The table lists the maximum atomic spin moment and defect formation energy of 14 silicon vacancies. All values were calculated with PBEsol in the unnamed plane-wave code.

```json
[
  {"crystal": "Co7RuSi8", "crystal structure": "R3", "defect": "Si vacancy (site 4 of 4), cell of 31 atoms", "max. spin moment of an atom (μB)": 0.29, "defect formation energy (eV)": 3.141},
  {"crystal": "SiC", "crystal structure": "R3m", "defect": "Si vacancy (site 2 of 5), cell of 69 atoms", "max. spin moment of an atom (μB)": 0.33, "defect formation energy (eV)": 8.228},
  {"crystal": "Ge2SiN4", "crystal structure": "Cc", "defect": "Si vacancy, cell of 27 atoms", "max. spin moment of an atom (μB)": 0.48, "defect formation energy (eV)": 10.402},
  {"crystal": "MgZnSi2N4", "crystal structure": "Pc", "defect": "Si vacancy (site 1 of 2), cell of 31 atoms", "max. spin moment of an atom (μB)": 0.52, "defect formation energy (eV)": 11.716},
  {"crystal": "CoIrSiGe", "crystal structure": "P2_1", "defect": "Si vacancy, cell of 31 atoms", "max. spin moment of an atom (μB)": 0.52, "defect formation energy (eV)": 1.825},
  {"crystal": "MgSiN2", "crystal structure": "Pna2_1", "defect": "Si vacancy, cell of 31 atoms", "max. spin moment of an atom (μB)": 0.53, "defect formation energy (eV)": 12.067},
  {"crystal": "Mg4Si2GeSnN8", "crystal structure": "P1", "defect": "Si vacancy (site 1 of 2), cell of 31 atoms", "max. spin moment of an atom (μB)": 0.55, "defect formation energy (eV)": 11.600},
  {"crystal": "Si2N2O", "crystal structure": "Cmc2_1", "defect": "Si vacancy, cell of 29 atoms", "max. spin moment of an atom (μB)": 0.57, "defect formation energy (eV)": 13.288},
  {"crystal": "SiGeO4", "crystal structure": "C2", "defect": "Si vacancy, cell of 35 atoms", "max. spin moment of an atom (μB)": 0.59, "defect formation energy (eV)": 14.495},
  {"crystal": "Zn2SiO4", "crystal structure": "I-42d", "defect": "Si vacancy, cell of 27 atoms", "max. spin moment of an atom (μB)": 0.66, "defect formation energy (eV)": 14.743},
  {"crystal": "Lu2Si2O7", "crystal structure": "P4_12_12", "defect": "Si vacancy, cell of 43 atoms", "max. spin moment of an atom (μB)": 0.69, "defect formation energy (eV)": 12.778},
  {"crystal": "Si3GeO8", "crystal structure": "C2", "defect": "Si vacancy (site 2 of 2), cell of 47 atoms", "max. spin moment of an atom (μB)": 0.70, "defect formation energy (eV)": 16.324},
  {"crystal": "SiO2", "crystal structure": "Ima2", "defect": "Si vacancy, cell of 47 atoms", "max. spin moment of an atom (μB)": 0.72, "defect formation energy (eV)": 7.801},
  {"crystal": "Th2SiGeO8", "crystal structure": "I-4m2", "defect": "Si vacancy, cell of 47 atoms", "max. spin moment of an atom (μB)": 0.78, "defect formation energy (eV)": 15.602}
]
```

There is a clear tendency here. Where the maximum atomic spin moment is larger, the defect formation energy is usually higher too. The Si vacancy in SiO2 and the Si vacancy in MgSiN2 go against this. The Si vacancy in SiO2 has the larger maximum atomic spin moment (0.72 μB against 0.53 μB), yet its defect formation energy is lower (7.801 eV against 12.067 eV).

We consider neutral defects only. Atoms removed or added are exchanged with the pure elements.